The maximum atomic spin moment and density of states near the Fermi level of crystals that contain platinum

For 7 crystals that contain platinum, the maximum atomic spin moment and density of states near the Fermi level were calculated with PBEsol using PySCF, and the results are collected in the table below.

| crystal | max. spin moment of an atom (μB) | DOS within 0.2 eV of the Fermi level (states/eV per atom) |
|---|---|---|
| GdPt2 (cubic Laves) | 7.011 | 0.4 |
| Cr3PtTe3Se (P3m1) | 3.774 | 0.6 |
| GdPt3 (Cu3Au type) | 6.962 | 0.7 |
| FeCoNiPt (Pmmm) | 3.018 | 0.7 |
| CoPt (P4/mmm) | 1.902 | 1.1 |
| Ni3Pt (Cu3Au type) | 0.742 | 1.5 |
| CoPt (CsCl type) | 1.961 | 1.6 |

- On the whole, the density of states near the Fermi level is lower where the maximum atomic spin moment is larger.
- The tendency does not hold for GdPt3 and Cr3PtTe3Se. The maximum atomic spin moment is 6.962 μB for GdPt3 and 3.774 μB for Cr3PtTe3Se, but the density of states near the Fermi level of GdPt3, 0.7 states/eV per atom, is higher than the 0.6 states/eV per atom of Cr3PtTe3Se.
- Among these crystals, the density of states near the Fermi level is highest for CoPt (CsCl type) (1.6 states/eV per atom) and lowest for GdPt2 (0.4 states/eV per atom).